Crystals that contain indium compared by minimum direct gaps

CP2K calculations with LDA gave the minimum direct gaps of the 15 crystals that contain indium in the table. All crystal structures had been relaxed with r2SCAN before these calculations. Mean atomic masses come from the chemical formulas, not from the calculations.

| crystal | structure | mean atomic mass (u) | minimum direct gap (eV) |
|---|---|---|---|
| GaIn3Te2Se2 | C2 | 103 | 0.216 |
| AlIn5N6 | R3 | 57 | 0.286 |
| Zn3AlInO6 | R3m | 39 | 0.550 |
| Al5InSb6 | P3m1 | 82 | 0.555 |
| GaInCdO4 | R3m | 52 | 0.593 |
| Al5InAs6 | P3m1 | 58 | 0.951 |
| ScAlIn2N4 | I-4m2 | 45 | 1.022 |
| Al3Ga3In2N8 | Pm | 39 | 1.134 |
| Sc4InN5 | R-3m | 36 | 1.283 |
| Sc5InN6 | P-6m2 | 35 | 1.355 |
| Al5InN6 | P3m1 | 28 | 1.542 |
| Al5InP6 | P3m1 | 36 | 1.554 |
| ScAl2InN4 | P3m1 | 34 | 1.764 |
| Al3Ga2InN6 | Cm | 35 | 2.054 |
| ScInO3 | R-3 | 42 | 3.310 |

Crystals with a higher mean atomic mass tend to have a smaller minimum direct gap. The tendency fails for ScInO3 compared with Sc5InN6. Its mean atomic mass is higher (42 u against 35 u), but its minimum direct gap is larger (3.310 eV against 1.355 eV). The minimum direct gap is largest for ScInO3 (3.310 eV) and smallest for GaIn3Te2Se2 (0.216 eV). Calculations of this kind do not show whether all of these crystals can be made. Some exist only on paper.